For 11 crystals of two elements, the density and mean nearest-neighbour distance were calculated with PBE using the unnamed plane-wave code. The results are collected in the following table.

```
crystal	density (g/cm³)	mean nearest-neighbour distance (Å)
HfSi2 (P6_422)	8.0	2.6819
GeSn (P2_1/m)	5.3	2.6268
ScPt (CsCl type)	11.1	2.8593
InSb (P4/mmm)	7.1	3.3333
W3Mo (Cmmm)	16.7	2.7495
Ti2O3 (R-3c)	4.5	2.0214
Ge3P4 (Fd-3m)	4.1	2.4319
ZnSe (P6_3mc)	5.1	2.4817
SiO2 (fluorite)	4.2	1.9835
Si9Ge (R3m)	2.6	2.3714
La5Sn3 (P6_3/mcm)	6.3	3.3096
```

Crystals with a higher density tend to have a larger mean nearest-neighbour distance as well. Comparing W3Mo with InSb gives a counterexample. The density is higher for W3Mo (16.7 g/cm³ against 7.1 g/cm³), while the mean nearest-neighbour distance is smaller (2.7495 Å against 3.3333 Å). Likewise, HfSi2 does not follow the tendency when set beside La5Sn3. Its density is higher (8.0 g/cm³ against 6.3 g/cm³ for La5Sn3), and yet its mean nearest-neighbour distance (2.6819 Å) is smaller than that of La5Sn3 (3.3096 Å). The mean nearest-neighbour distance ranges from 1.9835 Å for SiO2 to 3.3333 Å for InSb.